Each row of the table is one of 6 single layers, and the columns give the electron affinity, effective electron mass, minimum direct gap and ionisation energy. All values come from calculations with rev-vdW-DF2, run in VASP. The geometries were not relaxed with the method used for the values here, but with PBE+D3(BJ).

```
crystal  electron affinity (eV)  electron mass (mₑ)  minimum direct gap (eV)  ionisation energy (eV)
WTeS                      3.669                 0.6                      1.4                   4.999
HfSe2                     5.155                 0.3                      1.4                   5.649
MoSeS                     4.099                 0.5                      1.7                   5.766
Sb2S3                     5.275                 0.2                      1.0                   6.023
InSe                      4.632                 0.2                      1.6                   6.183
MgI2                      2.902                 0.4                      4.0                   6.508
```

The effective electron mass and the electron affinity tend to run in opposite directions here: a larger effective electron mass usually comes with a smaller electron affinity. WTeS and MgI2 go against this tendency. The effective electron mass of WTeS (0.6 mₑ) is larger than that of MgI2 (0.4 mₑ), yet its electron affinity (3.669 eV) is larger than the electron affinity of MgI2 (2.902 eV).